# Crystals that contain gallium: net spin moment per atom and degree of spin polarisation near the Fermi level

What follows is a table of net spin moment per atom and degree of spin polarisation near the Fermi level for 14 crystals that contain gallium, computed with PBE in SIESTA 5.4.2. Before these runs, all structures were relaxed with PBEsol.

```
crystal             net moment per atom (μB)  degree of spin polarisation (%)
GaCo6PdN2 (P4/mmm)                       0.7                               59
MnGa (P2_13)                             1.1                               23
GaFe2N (P2_1)                            0.5                               58
ScTiGa2O6 (R3)                           0.1                               97
GaFe2BiO6 (R3)                           0.6                              100
Mn4AlGaC2 (P-6m2)                        0.9                               16
GaFe3 (Cu3Au type)                       1.8                               40
MnGaCo2 (Heusler)                        1.0                               72
YGaFe3Bi (P-6m2)                         1.0                               12
MnGa2Hg2 (Fmmm)                          0.2                               61
VGaGeC (P3m1)                            0.2                                6
Mn3Ga2Co3N2 (Pmmm)                       0.3                                4
LaMnGa2 (P4/mmm)                         0.8                               32
GaFe3 (Fm-3m)                            1.5                               43
```

- Comparing degree of spin polarisation near the Fermi level with net spin moment per atom across the table, I don't see a clear pattern.
- The 5 crystals that contain iron have a mean net spin moment per atom of 1.1 μB, the others one of 0.6 μB.
- Of all entries, GaFe3 (Cu3Au type) shows the largest net spin moment per atom, 1.8 μB, and ScTiGa2O6 the smallest, 0.1 μB.